Single layers: band gap and effective electron mass

For 9 single layers, the table gives band gap and effective electron mass. The values come from LDA calculations run in FLEUR. Before these calculations, all structures had been relaxed with r2SCAN.

| crystal | band gap (eV) | electron mass (mₑ) |
|---|---|---|
| ZrS2 | 1.128 | 0.50 |
| HfS2 | 1.168 | 0.42 |
| HgI2 | 1.740 | 0.43 |
| AlSe | 1.886 | 0.45 |
| HgBr2 | 1.984 | 0.52 |
| PbO | 2.429 | 0.34 |
| CdF2 | 3.704 | 0.55 |
| CdCl2 | 3.717 | 0.44 |
| MgBr2 | 4.126 | 0.39 |

The largest band gap in the table belongs to MgBr2, at 4.126 eV, and the smallest to ZrS2, at 1.128 eV. In this table, effective electron mass and band gap show no clear relation.